For 15 films that contain cobalt I calculated mean nearest-neighbour distance and surface energy with PET-OMat-S. The runs were done in UPET 0.3.1, and the results are in the table.

| crystal | crystal structure | film | mean nearest-neighbour distance (Å) | surface energy (J/m²) |
|---|---|---|---|---|
| Co2Ni3(001) | Immm | 18.4 Å | 2.43 | 2.6 |
| Fe4Co(110) | I4/m | 13.3 Å | 2.44 | 2.6 |
| MnFeCo(100) | I4mm | 5.6 Å | 2.41 | 2.5 |
| Fe3Co(010) | Cmmm | 5.9 Å | 2.43 | 2.4 |
| MnCo3(110) | Pmmm | 6.1 Å | 2.43 | 2.2 |
| CrCo2Si(110) | Heusler | 6.0 Å | 2.37 | 2.1 |
| Al2CoNi(110) | P4/mmm | 6.0 Å | 2.44 | 1.8 |
| TiAl2CoNi2(010) | Amm2 | 4.0 Å | 2.30 | 1.6 |
| AlCo2Pt(110) | Pmmm | 6.4 Å | 2.46 | 1.5 |
| CoPtSi4(11-20) | R-3m | 5.8 Å | 2.31 | 1.3 |
| ZnCo(10-10) | NiAs type | 6.8 Å | 2.46 | 1.1 |
| CoSn(10-10) | P6/mmm | 12.1 Å | 2.56 | 1.1 |
| CoIrGe2(100) | P2_1 | 4.7 Å | 2.41 | 1.0 |
| CoSbS(001) | P2_13 | 5.8 Å | 2.29 | 0.7 |
| CoCu2Au3Sn6(10-10) | P-3m1 | 3.6 Å | 2.65 | 0.6 |

There is no discernible trend of surface energy with mean nearest-neighbour distance among these entries. With mean nearest-neighbour distance at 2.30 Å and 2.29 Å, TiAl2CoNi2(010) and CoSbS(001) are almost equal there, yet their surface energy differs: 1.6 J/m² against 0.7 J/m². For the 3 entries that contain iron, the average surface energy comes to 2.5 J/m², and for the remainder to 1.5 J/m².